## Computed mean nearest-neighbour distance, formation energy and maximum atomic spin moment for crystals that contain zirconium

Listed below are the mean nearest-neighbour distance, formation energy and maximum atomic spin moment of 6 crystals that contain zirconium, as calculated with PBEsol in VASP.

\begin{tabular}{lrrr}
\hline
crystal & mean nearest-neighbour distance (Å) & formation energy (eV/atom) & max. spin moment of an atom (μB) \\
\hline
ZrV3N4 (Cmmm) & 2.070 & -1.315 & 0.42 \\
CaZrRu2O6 (R32) & 2.033 & -1.978 & 0.68 \\
ZrHfVSe6 (P3m1) & 2.675 & -0.811 & 1.77 \\
ZrVCl6 (Fm-3m) & 2.413 & -1.495 & 2.42 \\
ZrTi2NbO8 (C2/m) & 1.991 & -3.095 & 0.16 \\
Ba2ZrRuO6 (Fm-3m) & 2.181 & -2.659 & 1.37 \\
\hline
\end{tabular}

A broad positive relation between mean nearest-neighbour distance and maximum atomic spin moment is seen: the crystals with a larger mean nearest-neighbour distance mostly show a larger maximum atomic spin moment. The tendency does not hold for ZrV3N4 and CaZrRu2O6. With a mean nearest-neighbour distance of 2.070 Å, ZrV3N4 exceeds CaZrRu2O6 (2.033 Å), but its maximum atomic spin moment, 0.42 μB, is smaller than that of CaZrRu2O6, 0.68 μB. The mean nearest-neighbour distance is largest for ZrHfVSe6 (2.675 Å) and smallest for ZrTi2NbO8 (1.991 Å).

The synthesizability of these crystals is not addressed by calculations of this kind, and some are known only on paper.